For 6 calcium-doped crystals that contain arsenic, the table gives the change in volume per atom and distance to the site's neighbours as calculated with r2SCAN in VASP.

```
crystal      crystal structure                      defect  change in volume (%)  mean distance to neighbours (Å)
K4CdAs2                   R-3m  Ca-doped, cell of 28 atoms                -2.766                           3.6473
BaFe2As2                I4/mmm  Ca-doped, cell of 25 atoms                -2.233                           3.6506
SrCd2As2                 P-3m1  Ca-doped, cell of 30 atoms                -0.997                           3.1283
YAsO4                   I4_1/a  Ca-doped, cell of 24 atoms                 1.272                           2.4198
InAs               zinc blende  Ca-doped, cell of 32 atoms                 1.506                           2.8168
Ga3AgAs2Se2              P-4m2  Ca-doped, cell of 32 atoms                 2.801                           2.8056
```

The table places Ca-doped Ga3AgAs2Se2 at one end of the change in volume per atom range, with 2.801 %, and Ca-doped K4CdAs2 at the other, with -2.766 %. Crystals with a larger change in volume per atom mostly have a smaller distance to the site's neighbours. Compare Ca-doped BaFe2As2 with Ca-doped K4CdAs2: Ca-doped BaFe2As2 has the larger change in volume per atom, -2.233 % against -2.766 %, while its distance to the site's neighbours of 3.6506 Å is larger than the 3.6473 Å of Ca-doped K4CdAs2.